Comparing Fermi velocity and density of states near the Fermi level across crystals of space group Pmm2

For 7 crystals of space group Pmm2, we compute the Fermi velocity and density of states near the Fermi level with SCAN, using VASP 6.6.1, and collect the results in the table below. For the geometry, we rely on a prior relaxation with LDA. The mean atomic mass does not come from the calculations. It follows directly from the chemical formula.

```
crystal  mean Fermi velocity (×10⁵ m/s)  mean atomic mass (u)  DOS within 0.2 eV of the Fermi level (states/eV per atom)
La2ScTa                           2.706                 125.9                                                       1.13
La2ScHf                           2.038                 125.3                                                       1.48
La2ScV                            3.004                  93.4                                                       0.97
La2ScTi                           1.794                  92.7                                                       1.37
RuWN2                             3.313                  78.2                                                       0.45
WMoN2                             5.934                  77.0                                                       0.49
AlWN2                             5.638                  59.7                                                       0.22
```

- At 1.48 states/eV per atom, the density of states near the Fermi level of La2ScHf is the highest density of states near the Fermi level in the table. The lowest density of states near the Fermi level belongs to AlWN2, with 0.22 states/eV per atom.
- The density of states near the Fermi level and the Fermi velocity mostly move in opposite directions: a higher density of states near the Fermi level usually comes with a lower Fermi velocity.
- Compared with La2ScTi, La2ScHf goes against the trend. It has a higher density of states near the Fermi level, 1.48 states/eV per atom instead of 1.37 states/eV per atom, and still its Fermi velocity of 2.038 ×10⁵ m/s is higher than the 1.794 ×10⁵ m/s of La2ScTi.
- If we split the table, the 4 crystals that contain lanthanum reach a mean density of states near the Fermi level of 1.24 states/eV per atom, and the rest reach 0.39 states/eV per atom.